The following table holds degree of spin polarisation near the Fermi level and maximum atomic spin moment of 16 crystals of two elements, as computed with OFR2 in VASP 6.6.1. The structures come from an earlier relaxation with PBEsol, a different method from the one used here.

```
crystal   structure  degree of spin polarisation (%)  max. spin moment of an atom (μB)
Fe3N2        I4/mmm                            37.33                               2.3
CoCu5          C2/m                            36.38                               1.5
CoPd5          C2/m                            46.82                               2.2
CoNi5          C2/m                            73.34                               1.8
Mn3N2        I4/mmm                            43.90                               2.9
CoCu           Amm2                            63.32                               1.7
CoNi        WC type                            69.71                               1.7
MnFe           R-3m                            14.55                               0.9
Mn3Si         Pm-3n                            44.76                               0.8
CoNi8        I4/mmm                            74.43                               1.8
Co3N2        I4/mmm                            36.32                               1.0
CoCu8        I4/mmm                            24.21                               1.6
Fe6Si          R-3m                             6.78                               2.3
CoRh           Amm2                             7.57                               1.8
AlNi3    Cu3Au type                            55.81                               0.3
FeCo           Amm2                            28.26                               2.5
```

In this table the maximum atomic spin moment and the degree of spin polarisation near the Fermi level show no clear relation. The 4 crystals that contain nickel have a mean degree of spin polarisation near the Fermi level of 68.32 %. The others average 32.52 %. The degree of spin polarisation near the Fermi level spans from 6.78 % for Fe6Si to 74.43 % for CoNi8.